Using GPAW and WC, I worked out the band gaps of 10 crystals with the cubic perovskite structure. The results are gathered in the table. All structures were first relaxed with PBE, and the calculations start from those. The mean atomic mass in the table follows from the formula alone, not from any calculation. Band gaps from WC tend to fall below the measured ones.

| crystal | mean atomic mass (u) | band gap (eV) |
|---|---|---|
| KMgF3 | 24.1 | 6.853 |
| SrHfO3 | 62.8 | 3.652 |
| KCdF3 | 41.7 | 2.921 |
| NaNbO3 | 32.8 | 1.574 |
| KNbO3 | 36.0 | 1.461 |
| KNiF3 | 31.0 | 1.365 |
| CaSnO3 | 41.4 | 1.278 |
| SrSnO3 | 50.9 | 0.891 |
| MgSnO3 | 38.2 | 0.862 |
| KCoF3 | 31.0 | 0.000 |

Knowing the band gap of a crystal in this table does not help much in guessing its mean atomic mass.